# Calculated values: lattice parameter c, degree of spin polarisation near the Fermi level and minimum optical phonon frequency of crystals of space group P-31m

Here are lattice parameter c, degree of spin polarisation near the Fermi level and minimum optical phonon frequency of 7 crystals of space group P-31m. Every number comes from a PBEsol calculation in the unnamed code.

| crystal | c (Å) | degree of spin polarisation (%) | min. optical phonon at Γ (cm⁻¹) |
|---|---|---|---|
| Mn2Ir7 | 6.509 | 5.16 | 87.3 |
| Fe2Ir7 | 6.495 | 5.90 | 89.5 |
| CaRh2O6 | 4.823 | 38.83 | 151.1 |
| CaIr2O6 | 4.800 | 58.22 | 157.1 |
| Co7Ni2 | 5.998 | 70.10 | 133.2 |
| CaCo2O6 | 4.984 | 93.83 | 178.2 |
| Mn2ZnO6 | 4.310 | 100.00 | 150.0 |

The degree of spin polarisation near the Fermi level of Mn2ZnO6 is the highest in the set (100.00 %), and that of Mn2Ir7 is the lowest (5.16 %). Lattice parameter c and degree of spin polarisation near the Fermi level run against each other here: a larger lattice parameter c mostly comes with a lower degree of spin polarisation near the Fermi level. Compare Co7Ni2 with CaRh2O6: lattice parameter c 5.998 Å against 4.823 Å, so Co7Ni2 has the larger lattice parameter c. Its degree of spin polarisation near the Fermi level, 70.10 %, is still higher than the 38.83 % of CaRh2O6. The substitution series CaCo2O6 93.83 %, CaRh2O6 38.83 %, CaIr2O6 58.22 % shows no steady direction in degree of spin polarisation near the Fermi level.